We report calculated maximum zone-centre phonon frequency without LO shift, volume per atom and minimum optical phonon frequency for 10 crystals of space group I-4. Calculations used PBEsol in the unnamed code.

| crystal | max. phonon at Γ, no LO shift (cm⁻¹) | volume per atom (Å³) | min. optical phonon at Γ (cm⁻¹) |
|---|---|---|---|
| MgCdPb2As4 | 284.07 | 29.223 | 37.9 |
| SrCdSn2P4 | 342.96 | 27.592 | 46.4 |
| Hg2GeSnAs4 | 246.14 | 26.602 | 21.7 |
| MgAg2GeSe4 | 274.44 | 25.212 | 19.1 |
| NbPS4 | 435.47 | 24.609 | 98.5 |
| ScPO4 | 1077.75 | 21.652 | 23.7 |
| Cu2SiSnP4 | 450.50 | 19.028 | 91.7 |
| NaCuRe2O8 | 1054.50 | 14.607 | −38.3 |
| AgH2N | 3432.58 | 11.015 | −99.1 |
| HfTiGe2O8 | 777.69 | 9.843 | 141.2 |

Crystals with a larger volume per atom tend to have a lower maximum zone-centre phonon frequency without LO shift. Compared with Hg2GeSnAs4, MgCdPb2As4 has a larger volume per atom (29.223 Å³ against 26.602 Å³), while its maximum zone-centre phonon frequency without LO shift is higher (284.07 cm⁻¹ against 246.14 cm⁻¹).

The volume per atom of MgCdPb2As4, 29.223 Å³, is the maximum of the set. The minimum, 9.843 Å³, belongs to HfTiGe2O8. For the subset of 3 crystals that contain oxygen, the mean volume per atom is 15.367 Å³. For the remaining crystals it is 23.326 Å³. In the table, imaginary phonon frequencies are given as negative values. Their presence shows that the structure is not stable in this configuration.